# Crystals that contain lutetium: effective hole mass and mean nearest-neighbour distance

We collect here the effective hole mass and mean nearest-neighbour distance of 14 crystals that contain lutetium. PBEsol calculations in GPAW provide every value.

| crystal | structure | hole mass (mₑ) | mean nearest-neighbour distance (Å) |
|---|---|---|---|
| K2LuCuI6 | Fm-3m | 0.6 | 3.07 |
| CsLuBr2Cl2 | R3m | 1.5 | 2.84 |
| LuY3Pt4Sb4 | P-43m | 0.1 | 2.81 |
| La3Lu4ScS12 | Pm | 0.5 | 2.64 |
| LaLu2ScS6 | Pmn2_1 | 0.6 | 2.61 |
| LuScAl2S6 | P2_1/c | 0.6 | 2.36 |
| LuScAl2O6 | P-6m2 | 0.9 | 2.04 |
| LaLuAl2O6 | Fm-3m | 0.8 | 2.02 |
| LuScAlInO6 | R3 | 2.0 | 2.00 |
| LaLuTa2O8 | C2 | 2.0 | 1.98 |
| LuTaO4 | P2/c | 1.9 | 1.97 |
| LuTaO4 | Pc | 2.4 | 1.96 |
| LaLuAl2O6 | P-3m1 | 1.9 | 1.95 |
| LuPO4 | P6_222 | 4.4 | 1.67 |

Of all entries, K2LuCuI6 shows the largest mean nearest-neighbour distance (3.07 Å), while LuPO4 shows the smallest (1.67 Å). The table shows a tendency for the mean nearest-neighbour distance to decrease as the effective hole mass increases. Compare CsLuBr2Cl2 with LuScAl2S6: the effective hole mass of CsLuBr2Cl2, 1.5 mₑ, exceeds that of LuScAl2S6, 0.6 mₑ, yet the mean nearest-neighbour distance of CsLuBr2Cl2, 2.84 Å, is larger than the 2.36 Å of LuScAl2S6. A further exception involves K2LuCuI6 and LuY3Pt4Sb4. The effective hole mass of K2LuCuI6 is larger than that of LuY3Pt4Sb4 (0.6 mₑ versus 0.1 mₑ), but the mean nearest-neighbour distance of K2LuCuI6, at 3.07 Å, is larger than the 2.81 Å of LuY3Pt4Sb4.